## Calculated electron affinity, band gap and mean nearest-neighbour distance of films that contain selenium

This table contains electron affinity, band gap and mean nearest-neighbour distance of 12 films that contain selenium. The values come from PBE calculations run in GPAW.

| crystal | crystal structure | film | electron affinity (eV) | band gap (eV) | mean nearest-neighbour distance (Å) |
|---|---|---|---|---|---|
| MgSe(110) | zinc blende | 6.3 Å | 3.3 | 2.57 | 2.537 |
| BaPbSeS(11-20) | R3m | 9.0 Å | 2.2 | 1.94 | 2.845 |
| Rb2Se(111) | antifluorite | 9.2 Å | 1.3 | 1.69 | 3.508 |
| CdSe(10-10) | wurtzite | 3.8 Å | 4.0 | 1.69 | 2.600 |
| ZnSe(110) | zinc blende | 12.0 Å | 4.0 | 1.65 | 2.441 |
| ZnCdSe2(11-20) | P3m1 | 10.5 Å | 4.2 | 1.52 | 2.499 |
| AlGaSe3(010) | Cc | 13.7 Å | 4.5 | 1.45 | 2.390 |
| In2CdSe4(101) | I-42m | 5.3 Å | 4.5 | 1.31 | 2.531 |
| Cd2TeSe(110) | – | 9 Å, Te at the surface | 4.0 | 1.23 | 2.667 |
| CdHgTeSe(11-20) | – | 9 Å, Te at the surface | 4.2 | 1.20 | 2.699 |
| ZnHgSeS(11-20) | R3m | 8.3 Å | 4.6 | 1.20 | 2.398 |
| Sn2Sb2Se5(010) | Cm | 5.9 Å | 3.6 | 1.15 | 2.651 |

The data show a tendency for electron affinity to decrease as mean nearest-neighbour distance increases: entries with a larger mean nearest-neighbour distance mostly have a smaller electron affinity. CdHgTeSe(11-20) and MgSe(110) do not follow this tendency. CdHgTeSe(11-20) has the larger mean nearest-neighbour distance (2.699 Å against 2.537 Å), but its electron affinity is larger (4.2 eV against 3.3 eV). The electron affinity ranges from 1.3 eV for Rb2Se(111) to 4.6 eV for ZnHgSeS(11-20).